The following table holds calculated values. It gives the surface energy and mean nearest-neighbour distance for 9 films with (11-20) faces. The calculations used PET-OMat-S in UPET.

```
crystal	crystal structure	film	surface energy (J/m²)	mean nearest-neighbour distance (Å)
Hf3NbC4(11-20)	R-3m	4.9 Å	3.4	2.22
TaB2(11-20)	P6/mmm	6.2 Å	2.5	1.97
TaNbC2(11-20)	P-6m2	3.7 Å	1.9	2.09
ScAlN2(11-20)	P3m1	5.0 Å	1.5	1.90
Al5As4P(11-20)	R3m	6.0 Å	0.8	2.43
AlGa2As3(11-20)	P3m1	10.0 Å	0.6	2.47
CuSi2P3(11-20)	P3m1	7.5 Å	0.5	2.22
Ga4InSb5(11-20)	R3m	6.6 Å	0.4	2.70
GeTe(11-20)	R3m	16.9 Å	0.3	2.79
```

Among these crystals, the mean nearest-neighbour distance is largest for GeTe(11-20) (2.79 Å). It is smallest for ScAlN2(11-20) (1.90 Å). As a rule, a larger mean nearest-neighbour distance goes with a lower surface energy in this table. Hf3NbC4(11-20) and ScAlN2(11-20) form an exception. Hf3NbC4(11-20) has the larger mean nearest-neighbour distance of the two, with 2.22 Å against 1.90 Å. Its surface energy, however, is higher, with 3.4 J/m² against 1.5 J/m².